For 6 films with (110) faces that contain antimony, we calculated the density of states near the Fermi level, mean nearest-neighbour distance and net spin moment per atom. The calculations used PBEsol and were carried out in VASP.

```json
[
  {"crystal": "HoSb(110)", "crystal structure": "rock salt", "film": "4.3 Å", "DOS within 0.2 eV of the Fermi level (states/eV per atom)": 2.0, "mean nearest-neighbour distance (Å)": 3.02, "net moment per atom (μB)": 1.9},
  {"crystal": "MnNiSb(110)", "crystal structure": "half-Heusler", "film": "6.2 Å", "DOS within 0.2 eV of the Fermi level (states/eV per atom)": 0.4, "mean nearest-neighbour distance (Å)": 2.47, "net moment per atom (μB)": 1.3},
  {"crystal": "MnCo2Sb(110)", "crystal structure": "Heusler", "film": "8.4 Å", "DOS within 0.2 eV of the Fermi level (states/eV per atom)": 0.6, "mean nearest-neighbour distance (Å)": 2.48, "net moment per atom (μB)": 1.3},
  {"crystal": "MnNi2Sb(110)", "crystal structure": "Heusler", "film": "8.4 Å", "DOS within 0.2 eV of the Fermi level (states/eV per atom)": 0.6, "mean nearest-neighbour distance (Å)": 2.50, "net moment per atom (μB)": 1.0},
  {"crystal": "TiFeSb(110)", "crystal structure": "–", "film": "8 Å, Ti at the surface", "DOS within 0.2 eV of the Fermi level (states/eV per atom)": 0.8, "mean nearest-neighbour distance (Å)": 2.41, "net moment per atom (μB)": 0.3},
  {"crystal": "TiZnFe2Sb2(110)", "crystal structure": "–", "film": "8 Å, Zn at the surface", "DOS within 0.2 eV of the Fermi level (states/eV per atom)": 0.9, "mean nearest-neighbour distance (Å)": 2.40, "net moment per atom (μB)": 0.2}
]
```

There is a clear tendency here. The mean nearest-neighbour distance is usually larger when the net spin moment per atom is larger. MnNiSb(110) and MnNi2Sb(110) go against this tendency. MnNiSb(110) has the larger net spin moment per atom, 1.3 μB against 1.0 μB. Yet its mean nearest-neighbour distance is smaller, 2.47 Å against 2.50 Å. HoSb(110) has the largest mean nearest-neighbour distance in the table. The smallest belongs to TiZnFe2Sb2(110).